Calculated band gap and density of crystals that contain indium

We calculated the band gap and density of 12 crystals that contain indium using revPBE+D3(BJ) as implemented in GPAW, and the results are collected in the following table. Unlike the other columns, the mean atomic mass was obtained from the formula rather than from the calculations. With revPBE+D3(BJ), calculated band gaps usually come out smaller than the measured values. The present calculations say nothing about whether all of these crystals can be made, and some have so far been described only on paper.

| crystal | structure | band gap (eV) | mean atomic mass (u) | density (g/cm³) |
|---|---|---|---|---|
| InB3N4 | P3m1 | 0.00 | 25 | 5.39 |
| Al3InN4 | P3m1 | 1.39 | 31 | 4.50 |
| GaIn3AsN3 | Amm2 | 0.00 | 66 | 6.37 |
| InP | wurtzite | 0.86 | 73 | 4.81 |
| AlInSbP | Pmm2 | 0.42 | 74 | 4.62 |
| In4SeS3 | P3m1 | 0.75 | 79 | 4.99 |
| In2AsP | P-4m2 | 0.29 | 84 | 5.25 |
| AlInSbAs | Pmm2 | 0.37 | 85 | 5.02 |
| In2SeS | P-6m2 | 0.52 | 85 | 5.25 |
| GaInSe2 | R3m | 0.42 | 86 | 5.47 |
| InAs | rock salt | 0.00 | 95 | 7.08 |
| InAg | P4/mmm | 0.00 | 111 | 9.43 |

Averaged over the 3 crystals that contain aluminium, the band gap is 0.73 eV, compared with 0.32 eV for the others. Across the table, the band gap generally runs opposite to the density: where the density is higher, the band gap is usually smaller. For GaInSe2 and In2AsP the tendency does not hold. With 5.47 g/cm³, the density of GaInSe2 is higher than the 5.25 g/cm³ of In2AsP, yet its band gap, 0.42 eV, is larger than 0.29 eV. A further exception concerns In4SeS3 and AlInSbP: although In4SeS3 has the higher density (4.99 g/cm³ against 4.62 g/cm³), its band gap of 0.75 eV is larger than the 0.42 eV found for AlInSbP.